**Gap between filled and empty levels and maximum atomic spin moment of point defects in crystals that contain hafnium: calculated values**

The following table presents the gap between filled and empty levels and maximum atomic spin moment of 10 point defects in crystals that contain hafnium, as calculated with LDA using VASP.

| crystal | crystal structure | defect | gap between filled and empty levels (eV) | max. spin moment of an atom (μB) |
|---|---|---|---|---|
| ZrHfTi2O8 | Cmm2 | N-doped, cell of 24 atoms | 0.000 | 0.38 |
| ZrHfO4 | P-4m2 | Hf vacancy, +2.4% biaxial strain in the (001) plane, cell of 47 atoms | 0.000 | 0.47 |
| HfO2 | P4_2/nmc | Hf vacancy, +2.25% biaxial strain in the (001) plane, cell of 23 atoms | 0.000 | 0.47 |
| ThHf2O6 | P-31m | 16.7% N | 0.247 | 0.48 |
| HfSn3O8 | C2/m | N-doped, cell of 24 atoms | 0.546 | 0.56 |
| HfGeSn2O8 | Cmm2 | Sn vacancy (site 2 of 2), cell of 23 atoms | 0.000 | 0.56 |
| HfSnO4 | P2_1/m | Hf vacancy, cell of 23 atoms | 0.000 | 0.58 |
| HfTiO4 | P-42_1m | V-doped, cell of 24 atoms | 0.000 | 0.83 |
| HfTiMn2O6 | R3 | Zr-doped, cell of 40 atoms | 0.618 | 4.03 |
| HfMnO3 | R3c | Mn vacancy, cell of 39 atoms | 0.000 | 4.17 |

In the present set, the maximum atomic spin moment offers no clear indication of the gap between filled and empty levels. Of all the entries, the Mn vacancy in HfMnO3 shows the largest maximum atomic spin moment (4.17 μB), while N-doped ZrHfTi2O8 shows the smallest maximum atomic spin moment (0.38 μB).